This table holds bulk modulus and longitudinal speed of sound of 7 crystals that contain silicon. Each value is a PBEsol result from the unnamed code.

<table>
<tr><th>crystal</th><th>structure</th><th>bulk modulus (GPa)</th><th>longitudinal speed of sound (km/s)</th></tr>
<tr><td>Si4GeSn2C5</td><td>Cm</td><td>153.1</td><td>7.5</td></tr>
<tr><td>Ca3SiTe</td><td>P-6m2</td><td>37.1</td><td>4.3</td></tr>
<tr><td>ZnCu2SiSeS3</td><td>Cm</td><td>86.9</td><td>5.5</td></tr>
<tr><td>Ti2SiGeO8</td><td>Immm</td><td>240.1</td><td>9.4</td></tr>
<tr><td>Si3Ge2SnN8</td><td>Pm</td><td>156.6</td><td>7.5</td></tr>
<tr><td>HfSi7C8</td><td>Pm</td><td>206.5</td><td>9.2</td></tr>
<tr><td>SiC5</td><td>P-3m1</td><td>319.5</td><td>14.5</td></tr>
</table>

Crystals with a higher bulk modulus mostly have a higher longitudinal speed of sound as well. Of all entries, SiC5 shows the highest bulk modulus (319.5 GPa) and Ca3SiTe the lowest (37.1 GPa). Split the table into the 3 crystals that contain carbon and the rest. The mean bulk modulus is 226.4 GPa in the first group and 130.2 GPa in the second.